Calculated values of the maximum gap near the Fermi level, distance to the site's neighbours and change in volume per atom follow for 13 calcium-doped crystals. The method is r2SCAN+D3(BJ), and the program is the unnamed code.

```
crystal,crystal structure,defect,max. gap near the Fermi level (eV),mean distance to neighbours (Å),change in volume (%)
Bi2Se3,R-3m,"Ca-doped, cell of 35 atoms",0.888,2.95,-1.08
GaSb,zinc blende,"Ca-doped, cell of 32 atoms",0.380,2.95,2.88
ZnTe,wurtzite,"Ca-doped, cell of 36 atoms",1.859,2.95,2.66
InSe,R3m,"Ca-doped, cell of 28 atoms",0.671,2.88,0.30
MgSnAsP,I2_12_12_1,"Ca-doped, cell of 40 atoms",1.436,2.78,1.49
LaAlO3,R-3c,"Ca-doped, cell of 40 atoms",4.432,2.68,-0.69
CdS,wurtzite,"Ca-doped, cell of 36 atoms",1.797,2.67,1.12
ZnS,wurtzite,"Ca-doped, cell of 36 atoms",2.809,2.62,2.70
BaO,NiAs type,"Ca-doped, cell of 36 atoms",2.927,2.53,-1.80
Y3Al2GaIn2N8,Cm,"Ca-doped, cell of 32 atoms",1.835,2.37,-0.32
ZrO2,Pca2_1,"Ca-doped, cell of 24 atoms",3.562,2.36,3.20
LiNbO3,R3c,"Ca-doped, cell of 40 atoms",3.470,2.35,3.40
Sr2LaRuO6,R-3,"Ca-doped, cell of 40 atoms",0.861,2.25,-2.35
```

Sorting by the change in volume per atom does not give any clear pattern in the maximum gap near the Fermi level. The largest change in volume per atom belongs to Ca-doped LiNbO3 (3.40 %), the smallest change in volume per atom to Ca-doped Sr2LaRuO6 (−2.35 %).